Calculated values of maximum gap near the Fermi level and substitution energy are given for 11 germanium-doped crystals. The calculations used rVV10 in the unnamed code.

```
crystal	crystal structure	defect	max. gap near the Fermi level (eV)	substitution energy (eV)
HgSe	P3_221	Ge-doped, cell of 24 atoms	0.35	0.2
ZrS2	CdI2 type	Ge-doped, cell of 27 atoms	0.54	4.1
PdN2O6	P2_1/c	Ge-doped, cell of 36 atoms	0.61	-1.4
WTe2	P6_3/mmc	Ge-doped, cell of 24 atoms	0.39	1.5
SnS2	CdI2 type	Ge-doped, cell of 27 atoms	0.78	0.8
Al2SbP	P-4m2	Ge-doped, cell of 32 atoms	0.49	0.7
TiPBr	P3m1	Ge-doped, cell of 27 atoms	0.61	1.9
WS2	P6_3/mmc	Ge-doped, cell of 24 atoms	0.73	3.5
HgCN2	P2_1/c	Ge-doped, cell of 32 atoms	1.36	0.6
Al4Se3S	P3m1	Ge-doped, cell of 32 atoms	0.61	1.8
GaS	P6_3/mmc	Ge-doped, cell of 32 atoms	0.35	3.1
```

The data show no evident relation between the substitution energy and the maximum gap near the Fermi level. All defects are neutral. Their energies refer to atoms exchanged with the pure elements.